### Crystals of space group Cm that contain sulfur: calculated band gaps

Listed are 11 crystals of space group Cm that contain sulfur with their band gaps, as calculated by SCAN in VASP. Prior to these calculations, the structures had been relaxed with r2SCAN+D3(BJ). The column of mean atomic mass is derived from the chemical formula alone.

\begin{tabular}{lrr}
\hline
crystal & mean atomic mass (u) & band gap (eV) \\
\hline
Bi2Sb2Te5S & 133.2 & 0.20 \\
W4Se7S & 110.0 & 1.11 \\
ZrHf2Se4S2 & 92.0 & 0.86 \\
Sn4Se7S & 88.3 & 0.94 \\
W4SeS7 & 86.6 & 1.13 \\
ZrHf2TiSe6S2 & 86.2 & 0.21 \\
Hg3BiSbS2Cl8 & 85.3 & 2.98 \\
WMoSe2S2 & 83.6 & 1.01 \\
W2MoS6 & 72.9 & 1.10 \\
NbWS4 & 67.5 & 0.00 \\
Al8Te2Se3S3 & 50.3 & 1.44 \\
\hline
\end{tabular}

For the crystals listed, the band gap shows no clear dependence on the mean atomic mass. For ZrHf2TiSe6S2 (86.2 u) and Hg3BiSbS2Cl8 (85.3 u), the mean atomic mass is nearly the same, whereas the band gap is 0.21 eV for the former and 2.98 eV for the latter.